Listed below are change in volume per atom and distance to the site's neighbours of 10 bromine-doped crystals that contain arsenic. All values were calculated with PBEsol using the unnamed plane-wave code.

| crystal | crystal structure | defect | change in volume (%) | mean distance to neighbours (Å) |
|---|---|---|---|---|
| In2CuAsSe2 | I-4m2 | Br-doped, cell of 30 atoms | 2.16 | 2.83 |
| ZnInAsTe | R3m | Br-doped, cell of 28 atoms | 1.23 | 2.82 |
| GaAs | wurtzite | Br-doped, cell of 48 atoms | 1.87 | 2.77 |
| Ag3AsS4 | Pmn2_1 | Br-doped, cell of 32 atoms | 0.31 | 2.75 |
| AlAs | zinc blende | Br-doped, cell of 54 atoms | 0.44 | 2.73 |
| Al2CuAsSe2 | I-4m2 | Br-doped, cell of 30 atoms | 1.01 | 2.66 |
| Ga2CuAsSe2 | I-4m2 | Br-doped, cell of 30 atoms | 1.79 | 2.64 |
| Cu3AsSe4 | I-42m | Br-doped, cell of 32 atoms | 0.75 | 2.61 |
| CuAsS | Pnma | Br-doped, cell of 24 atoms | 2.84 | 2.60 |
| Cu3AsS4 | Pmn2_1 | Br-doped, cell of 32 atoms | 2.14 | 2.58 |

Change in volume per atom ranges from 0.31 % for Br-doped Ag3AsS4 to 2.84 % for Br-doped CuAsS. Change in volume per atom and distance to the site's neighbours show no clear relation in this table.